## Calculated effective electron mass and mean nearest-neighbour distance of crystals of space group R3m

The following table covers 12 crystals of space group R3m. Their effective electron mass and mean nearest-neighbour distance are not measured values but results of PBEsol calculations that I carried out with SIESTA 5.4.2.

| crystal | electron mass (mₑ) | mean nearest-neighbour distance (Å) |
|---|---|---|
| Mg2Zn3Te3Se2 | 0.12 | 2.612 |
| YSc2Ga2N5 | 0.41 | 2.215 |
| AlFeAs2O6 | 2.91 | 1.876 |
| Mg3Cd2Se2S3 | 0.18 | 2.517 |
| ZnCd3TeSe3 | 0.06 | 2.542 |
| Mg2Hg3SeS4 | 0.07 | 2.512 |
| NaSbTeSe | 0.15 | 2.975 |
| Mg4HgS5 | 0.21 | 2.475 |
| ScNbCo2Bi2 | 0.97 | 2.570 |
| GaBP2 | 0.31 | 2.082 |
| CsLaAsCl | 0.79 | 3.128 |
| AlGa3InP5 | 0.12 | 2.387 |

Across this set, the effective electron mass gives no reliable indication of the mean nearest-neighbour distance. The mean nearest-neighbour distance is largest for CsLaAsCl and smallest for AlFeAs2O6, with values of 3.128 Å and 1.876 Å.

Not all of these crystals are necessarily possible to make, and calculations of this kind do not settle the question. Some exist only on paper.